## Calculated values of mean nearest-neighbour distance, surface energy and work function for films with (110) faces

The table below gives the mean nearest-neighbour distance, surface energy and work function for 11 films with (110) faces. All values were obtained from PBEsol calculations carried out in the unnamed code.

| crystal | crystal structure | film | mean nearest-neighbour distance (Å) | surface energy (J/m²) | work function (eV) |
|---|---|---|---|---|---|
| TiVC2(110) | P4/mmm | 12.6 Å | 2.051 | 1.55 | 4.19 |
| TaC(110) | rock salt | 4.7 Å | 2.168 | 3.78 | 4.27 |
| ZrN(110) | rock salt | 14.5 Å | 2.218 | 2.89 | 2.86 |
| RuSi(110) | CsCl type | 8.2 Å | 2.469 | 1.95 | 5.00 |
| CoNiPd2(110) | Pmm2 | 6.4 Å | 2.473 | 1.87 | 5.17 |
| TiNbSi4(110) | F222 | 8.3 Å | 2.509 | 2.65 | 4.21 |
| Al3Ni2Au3(110) | P4mm | 11.5 Å | 2.537 | 1.09 | 4.73 |
| ScHfCu2(110) | P4/mmm | 9.0 Å | 2.624 | 1.62 | 3.80 |
| GdS(110) | rock salt | 3.9 Å | 2.642 | 1.24 | 2.89 |
| SrZn2Ag(110) | P4/mmm | 12.1 Å | 2.791 | 0.43 | 3.02 |
| Li(110) | fcc | 6.1 Å | 2.987 | 0.56 | 3.05 |

With a surface energy of 3.78 J/m², TaC(110) stands at the upper end of the range, while SrZn2Ag(110), at 0.43 J/m², marks the lower end. In general, the mean nearest-neighbour distance decreases as the surface energy increases, so that a higher surface energy mostly goes with a smaller mean nearest-neighbour distance. For TiNbSi4(110) and TiVC2(110) the trend is reversed: TiNbSi4(110) has the higher surface energy of the two (2.65 J/m² against 1.55 J/m²), while its mean nearest-neighbour distance is larger (2.509 Å against 2.051 Å).